# Distance to the site's neighbours, substitution energy and change in volume per atom of nickel-doped crystals

The following table brings together 10 nickel-doped crystals, with distance to the site's neighbours, substitution energy and change in volume per atom for each, as calculated with PBEsol in the program VASP 6.6.1.

| crystal | crystal structure | defect | mean distance to neighbours (Å) | substitution energy (eV) | change in volume (%) |
|---|---|---|---|---|---|
| MgCr2O4 | I4_1/amd | Ni-doped, cell of 28 atoms | 2.021 | 3.0 | -0.31 |
| KMnF3 | cubic perovskite | Ni-doped, cell of 40 atoms | 2.043 | 1.6 | -1.87 |
| Al4RhIr | P4/mmm | Ni-doped, cell of 24 atoms | 2.549 | 0.9 | -0.96 |
| InAlSb2 | P-4m2 | Ni-doped, −2.25% biaxial strain in the (001) plane, cell of 32 atoms | 2.426 | 0.9 | -1.06 |
| TaSi2 | P6_422 | Ni-doped, cell of 27 atoms | 2.802 | 0.8 | -0.12 |
| Al4CuRh | I422 | Ni-doped, cell of 24 atoms | 2.497 | 0.7 | -1.53 |
| Al2CuPt | P4mm | Ni-doped, cell of 32 atoms | 2.642 | 0.6 | -1.00 |
| CuCSN | R3m | Ni-doped, cell of 32 atoms | 1.825 | 0.4 | -1.75 |
| VRh | P4/mmm | Ni-doped, cell of 32 atoms | 2.614 | 0.4 | -0.77 |
| Co | Fd-3m | Ni-doped, cell of 24 atoms | 2.691 | 0.3 | 0.10 |

The change in volume per atom spans a range from -1.87 % for Ni-doped KMnF3 up to 0.10 % for Ni-doped Co. As a rule, crystals with a larger distance to the site's neighbours here also have a larger change in volume per atom, though the pattern is not without exceptions. The comparison between Ni-doped Al4CuRh and Ni-doped MgCr2O4 breaks the pattern. The distance to the site's neighbours is 2.497 Å for Ni-doped Al4CuRh and 2.021 Å for Ni-doped MgCr2O4, but the change in volume per atom of Ni-doped Al4CuRh, -1.53 %, is smaller than the -0.31 % found for Ni-doped MgCr2O4. Taken as a group, the 3 crystals that contain copper reach an average change in volume per atom of -1.43 %, whereas the rest average -0.71 %. Close as Ni-doped MgCr2O4 and Ni-doped KMnF3 are in distance to the site's neighbours (2.021 Å and 2.043 Å), they stand well apart in change in volume per atom: -0.31 % for Ni-doped MgCr2O4, -1.87 % for Ni-doped KMnF3. These are neutral defects, and their energies are measured against the pure elements with which atoms are exchanged.